Using PBEsol as implemented in VASP, the electron affinity, ionisation energy and band gap were computed for 9 films with (110) faces. The table summarizes these values.

```json
[
  {"crystal": "Si(110)", "crystal structure": "diamond", "film": "7.7 Å, H-capped", "electron affinity (eV)": 3.632, "ionisation energy (eV)": 4.73, "band gap (eV)": 1.09},
  {"crystal": "SnS(110)", "crystal structure": "rock salt", "film": "8.1 Å", "electron affinity (eV)": 3.742, "ionisation energy (eV)": 4.59, "band gap (eV)": 0.85},
  {"crystal": "GaN(110)", "crystal structure": "zinc blende", "film": "20.7 Å", "electron affinity (eV)": 4.265, "ionisation energy (eV)": 5.81, "band gap (eV)": 1.55},
  {"crystal": "LiTeH(110)", "crystal structure": "Pmc2_1", "film": "11.2 Å", "electron affinity (eV)": 2.769, "ionisation energy (eV)": 4.98, "band gap (eV)": 2.21},
  {"crystal": "InN(110)", "crystal structure": "zinc blende", "film": "10.6 Å", "electron affinity (eV)": 4.859, "ionisation energy (eV)": 5.29, "band gap (eV)": 0.43},
  {"crystal": "Al5In2N7(110)", "crystal structure": "–", "film": "11 Å, In at the surface", "electron affinity (eV)": 4.185, "ionisation energy (eV)": 4.60, "band gap (eV)": 0.42},
  {"crystal": "GaIn2N3(110)", "crystal structure": "–", "film": "11 Å, Ga at the surface", "electron affinity (eV)": 5.174, "ionisation energy (eV)": 5.57, "band gap (eV)": 0.39},
  {"crystal": "RbBr(110)", "crystal structure": "CsCl type", "film": "8.6 Å", "electron affinity (eV)": 1.583, "ionisation energy (eV)": 5.22, "band gap (eV)": 3.63},
  {"crystal": "Pb5Se4S(110)", "crystal structure": "I4/mmm", "film": "12.1 Å", "electron affinity (eV)": 3.598, "ionisation energy (eV)": 4.44, "band gap (eV)": 0.84}
]
```

Among the crystals in the table, RbBr(110) has the largest band gap, at 3.63 eV, and GaIn2N3(110) the smallest, at 0.39 eV. In general, the band gap is smaller where the electron affinity is larger, with some exceptions. A case that does not fit is that of GaN(110) and Pb5Se4S(110). The electron affinity is 4.265 eV for GaN(110) and 3.598 eV for Pb5Se4S(110), and the band gap is 1.55 eV and 0.84 eV, so the crystal with the larger electron affinity here has the larger band gap. The 3 crystals that contain indium have a mean band gap of 0.41 eV, compared with 1.70 eV for the others.